This table lists the volume per atom, density and formation energy of 7 crystals of space group Ima2. All values were calculated with PBE in GPAW.

```
crystal    volume per atom (Å³)  density (g/cm³)  formation energy (eV/atom)
RbNaGeAs2                33.059             3.32                     -0.3177
CsNaGeAs2                35.784             3.51                     -0.3317
KNaGeAs2                 29.174             3.24                     -0.3321
GaInTeSe                 29.038             5.59                     -0.3910
AlCuPt                   14.181            11.15                     -0.4549
SrZnPt                   22.703             8.49                     -0.5550
CdZnS2                   22.908             4.38                     -0.7187
```

In most cases a higher formation energy goes with a larger volume per atom. Compare AlCuPt with CdZnS2. The formation energy is -0.4549 eV/atom for AlCuPt and -0.7187 eV/atom for CdZnS2. By the tendency, you would expect the opposite of what we find: the volume per atom of AlCuPt is smaller, 14.181 Å³ against 22.908 Å³. The mean formation energy is -0.3272 eV/atom for the 3 crystals that contain germanium. It is -0.5299 eV/atom for all the others. Here is a group series: KNaGeAs2 -0.3321 eV/atom, RbNaGeAs2 -0.3177 eV/atom, CsNaGeAs2 -0.3317 eV/atom. Only one element is swapped, each time for the next one down. The formation energy shows no steady trend. RbNaGeAs2 has the highest formation energy in the table, at -0.3177 eV/atom. CdZnS2 has the lowest formation energy, at -0.7187 eV/atom. Volumes from PBE are usually a little larger than measured ones. The densities are therefore slightly too low. Calculations like these do not tell us whether all of these crystals can be made. Some exist only on paper.